I've put the band gap, formation energy and effective electron mass of 9 crystals of four elements into the table below. The figures come from PBE calculations run in VASP 6.6.1. Just to be clear, the mean atomic masses are not computed results but are simply derived from the formulae.

| crystal | structure | band gap (eV) | mean atomic mass (u) | formation energy (eV/atom) | electron mass (mₑ) |
|---|---|---|---|---|---|
| NaAgH2S2 | Pccm | 1.87 | 32.83 | −0.3788 | 0.317 |
| Y2ScInN4 | Cccm | 0.81 | 49.20 | −1.2193 | 0.311 |
| Cd3Br2Cl2F2 | Fmmm | 2.12 | 67.33 | −1.2971 | 0.302 |
| MgZnTeSe | P3m1 | 0.47 | 74.06 | −0.7356 | 0.104 |
| Li2Ag2SO | Immm | 1.15 | 46.28 | −0.8576 | 0.348 |
| Ca4BiSbO | Cmcm | 0.86 | 72.44 | −1.5762 | 0.220 |
| Ba2SrZr3O9 | Cmmm | 3.18 | 52.00 | −3.2870 | 0.501 |
| Mg4GeSnO8 | P3m1 | 2.56 | 29.75 | −2.1925 | 0.358 |
| SrCaSn2O6 | Fm-3m | 1.15 | 46.11 | −2.1216 | 0.189 |

In most cases a larger effective electron mass goes with a larger band gap, although there are exceptions. Y2ScInN4 has a larger effective electron mass than SrCaSn2O6 (0.311 mₑ against 0.189 mₑ), but its band gap, 0.81 eV, is smaller than that of SrCaSn2O6, 1.15 eV. There's a further case with Li2Ag2SO and Cd3Br2Cl2F2. Of the two, Li2Ag2SO has the larger effective electron mass, 0.348 mₑ compared with 0.302 mₑ, but its band gap of 1.15 eV is smaller than the 2.12 eV of Cd3Br2Cl2F2. Ba2SrZr3O9 has the largest effective electron mass in the table, at 0.501 mₑ, and MgZnTeSe the smallest, at 0.104 mₑ. Bear in mind that PBE generally gives band gaps smaller than those measured.